### Crystals that contain zirconium: density and mean nearest-neighbour distance

For 8 crystals that contain zirconium, the table gives the density and mean nearest-neighbour distance that r2SCAN+D3(BJ)-ATM calculations in the unnamed code yield.

| crystal | structure | density (g/cm³) | mean nearest-neighbour distance (Å) |
|---|---|---|---|
| ZrSnTe4 | P2/m | 6.1 | 2.9156 |
| ZrVS4 | P-3m1 | 3.7 | 2.4710 |
| BaZrO3 | cubic perovskite | 6.2 | 2.2722 |
| ZrTiN2 | P4/mmm | 6.4 | 2.2086 |
| ZrTiN2 | R-3m | 6.5 | 2.1797 |
| Ba2ZrTiO6 | Fm-3m | 6.2 | 2.1767 |
| ZrTiN2 | Cm | 6.4 | 2.1566 |
| ZrTiN2 | C2 | 6.4 | 2.1539 |

In most cases, a crystal with a larger mean nearest-neighbour distance shows a lower density. Compare ZrTiN2 (P4/mmm) with Ba2ZrTiO6: the mean nearest-neighbour distance is 2.2086 Å for ZrTiN2 (P4/mmm) and 2.1767 Å for Ba2ZrTiO6, while the density is 6.4 g/cm³ and 6.2 g/cm³. So the crystal with the larger mean nearest-neighbour distance here has the higher density. Of all entries, ZrTiN2 (R-3m) has the highest density, at 6.5 g/cm³, and ZrVS4 the lowest density, at 3.7 g/cm³.